# Mean nearest-neighbour distance and density of crystals of two elements

For each of 8 crystals of two elements, the table gives the mean nearest-neighbour distance and density as calculated with PBEsol in GPAW.

<table>
<tr><th>crystal</th><th>structure</th><th>mean nearest-neighbour distance (Å)</th><th>density (g/cm³)</th></tr>
<tr><td>Al2Ni</td><td>I4/mmm</td><td>2.5287</td><td>4.7</td></tr>
<tr><td>Sc2Al</td><td>P6_3/mmc</td><td>2.8806</td><td>3.1</td></tr>
<tr><td>WN</td><td>P6_3mc</td><td>2.1525</td><td>16.5</td></tr>
<tr><td>Al5Mo</td><td>R-3c</td><td>2.7131</td><td>4.2</td></tr>
<tr><td>Bi4Te3</td><td>C2/m</td><td>3.0885</td><td>8.6</td></tr>
<tr><td>SnO2</td><td>I4/m</td><td>2.0581</td><td>5.5</td></tr>
<tr><td>Fe15Co</td><td>Pm-3m</td><td>2.4258</td><td>8.5</td></tr>
<tr><td>MgO</td><td>P6_3/mmc</td><td>2.0202</td><td>3.0</td></tr>
</table>

- Of all the entries, Bi4Te3 has the largest mean nearest-neighbour distance, at 3.0885 Å. The smallest mean nearest-neighbour distance, 2.0202 Å, is found for MgO.
- The data show no evident relation between the density and the mean nearest-neighbour distance.
- A similar density does not mean a similar mean nearest-neighbour distance. For Bi4Te3 and Fe15Co the density is 8.6 g/cm³ and 8.5 g/cm³, but the mean nearest-neighbour distance is 3.0885 Å and 2.4258 Å.